**Calculated transverse speed of sound, longitudinal speed of sound, lattice parameter a and Poisson's ratio for crystals of space group Pmm2 that contain antimony**

Calculated values of the transverse speed of sound, longitudinal speed of sound, lattice parameter a and Poisson's ratio for 9 crystals of space group Pmm2 that contain antimony are collected in the table. The calculations used PET-MAD-S 1.6+D3(BJ) in UPET.

```
crystal         transverse speed of sound (km/s)  longitudinal speed of sound (km/s)  a (Å)  Poisson's ratio
Al4SbAsP2                                   3.42                                 6.0  3.993           0.2623
Al3InSbAsP2                                 2.98                                 5.4  4.067           0.2766
Al6Sb2As3P                                  3.13                                 5.5  4.080           0.2608
Al2In2SbAsP2                                2.66                                 4.9  4.159           0.2891
Ga3In3Sb2As2P2                              2.39                                 4.3  4.173           0.2802
AlIn3SbAsP2                                 2.45                                 4.5  4.200           0.2920
In4SbAsP2                                   2.20                                 4.2  4.282           0.3086
In6Sb2As3P                                  2.09                                 4.0  4.361           0.3057
AlGaIn2Sb4                                  2.07                                 3.8  4.455           0.2898
```

Of all the crystals listed, AlGaIn2Sb4 has the largest lattice parameter a (4.455 Å) and Al4SbAsP2 the smallest (3.993 Å). In most cases, a crystal with a higher transverse speed of sound has a smaller lattice parameter a. Compare Al6Sb2As3P with Al3InSbAsP2. The transverse speed of sound of Al6Sb2As3P is higher (3.13 km/s against 2.98 km/s), while its lattice parameter a is larger (4.080 Å against 4.067 Å).